Hafnium vacancies and their computed density of states near the Fermi level and defect formation energy

The table below covers 11 hafnium vacancies. For each one it gives the density of states near the Fermi level and defect formation energy as I computed them with r2SCAN in GPAW.

```
crystal,crystal structure,defect,DOS within 0.4 eV of the Fermi level (states/eV per atom),defect formation energy (eV)
Hf2SnC,P6_3/mmc,"Hf vacancy, cell of 31 atoms",0.287,3.808
MgHf,R-3m,"Hf vacancy, cell of 31 atoms",0.758,2.077
HfAl2,P6_3/mmc,"Hf vacancy, cell of 35 atoms",0.322,3.080
Hf2Mo2C3,R3m,"Hf vacancy (3-fold site), cell of 27 atoms",0.446,3.898
Hf5Ga3,P6_3/mcm,"Hf vacancy (8-fold site), cell of 31 atoms",0.668,1.818
Hf2Pd,I4/mmm,"Hf vacancy, cell of 26 atoms",0.781,3.530
HfTiCN,R3m,"Hf vacancy, cell of 27 atoms",0.197,5.105
Hf2CN,P4/mmm,"Hf vacancy (next to 2 C and 4 N), cell of 31 atoms",0.167,4.061
HfTiN2,Pmmn,"Hf vacancy, cell of 31 atoms",0.358,2.524
Hf2Ta3C5,R-3m,"Hf vacancy, cell of 29 atoms",0.253,7.467
Hf3TaSi8,C222,"Hf vacancy (next to 2 Hf, 10 Si and 2 Ta), cell of 23 atoms",0.317,4.156
```

Of all the entries, the Hf vacancy in Hf2Pd comes out with the highest density of states near the Fermi level (0.781 states/eV per atom), while the lowest density of states near the Fermi level belongs to the Hf vacancy in Hf2CN (0.167 states/eV per atom). In general, the defect formation energy goes down as the density of states near the Fermi level goes up. Where the density of states near the Fermi level is higher, the defect formation energy tends to be lower.

One case that doesn't fit is the Hf vacancy in Hf2Mo2C3 compared with the Hf vacancy in HfAl2. The density of states near the Fermi level of the Hf vacancy in Hf2Mo2C3 is 0.446 states/eV per atom and that of the Hf vacancy in HfAl2 is 0.322 states/eV per atom, but the defect formation energy of the Hf vacancy in Hf2Mo2C3 (3.898 eV) is higher than the 3.080 eV of the Hf vacancy in HfAl2. Taking only the 5 crystals that contain carbon, the average density of states near the Fermi level is 0.270 states/eV per atom. The remaining crystals average 0.534 states/eV per atom.

I treated the defects as neutral and took the pure elements as the reference for exchanged atoms.